For 15 crystals that contain cobalt I computed the volume per atom and Poisson's ratio using SevenNet-l3i5 as implemented in SevenNet. The values are collected below.

\begin{tabular}{lrr}
\hline
crystal & volume per atom (Å³) & Poisson's ratio \\
\hline
CoNiPt2Si4 (Pm) & 13.60 & 0.37 \\
Co3Ni5 (P2/m) & 10.75 & 0.29 \\
MnCoNi3Pt3 (P-4m2) & 13.03 & 0.32 \\
Al3CoNiRu (P-3m1) & 12.38 & 0.34 \\
V4Co2Ni2Si3Ge (Fmm2) & 13.69 & 0.41 \\
Co3Ni2Cu3 (P2/m) & 11.14 & 0.33 \\
YCo2Ni2B (C222) & 12.38 & 0.35 \\
Co4NiCu2Pt (P2/m) & 11.87 & 0.34 \\
MnFe2CoB2 (Cmm2) & 8.90 & 0.32 \\
Ti3Co8Mo (R3m) & 12.21 & 0.34 \\
Co5Rh (C2/m) & 11.43 & 0.32 \\
CoNi2PtSi4 (Pm) & 12.80 & 0.36 \\
TiTaAl5Co (P4/mmm) & 15.20 & 0.40 \\
TiNbCo6 (P-6m2) & 11.89 & 0.38 \\
Al2Co2Pt (I4/mmm) & 12.43 & 0.36 \\
\hline
\end{tabular}

As a rule, a higher Poisson's ratio goes with a larger volume per atom in this table. An exception I find is TiNbCo6, whose Poisson's ratio (0.38) is higher than that of MnCoNi3Pt3 (0.32) while its volume per atom (11.89 Å³) is smaller than that of MnCoNi3Pt3 (13.03 Å³). The highest Poisson's ratio here belongs to V4Co2Ni2Si3Ge, at 0.41. At the other end is Co3Ni5, with 0.29. Averaged over the 3 crystals that contain silicon, the Poisson's ratio is 0.38. For the rest it is 0.34.